For 12 crystals of space group Imm2, the density, volume per atom and formation energy were calculated in MACE at the MACE-MPA-0 level and are listed below.

```
crystal	density (g/cm³)	volume per atom (Å³)	formation energy (eV/atom)
Ag3Sn	9.3	19.7	0.008
ReMoTe2S2	7.5	22.2	-0.519
NiPt	15.6	13.5	-0.068
Sn5Se2S3	5.1	27.5	-0.424
Al3Ga2P5	3.0	20.8	-0.549
Ta2Sn2Pb4O13	8.7	14.8	-2.078
Hf2SiGeO8	7.5	10.7	-2.876
Co3PdRuSi10	5.3	14.0	-0.394
Al2MoB2	4.6	12.3	0.010
WMo3N2	11.3	12.2	-0.236
GaIn2AsP2	4.7	25.6	-0.290
Sn2SeS3	4.6	24.9	-0.381
```

Sorting by density does not bring the formation energies into any recognisable pattern. At the top of the formation energy range sits Al2MoB2 with 0.010 eV/atom. At the bottom is Hf2SiGeO8 with -2.876 eV/atom.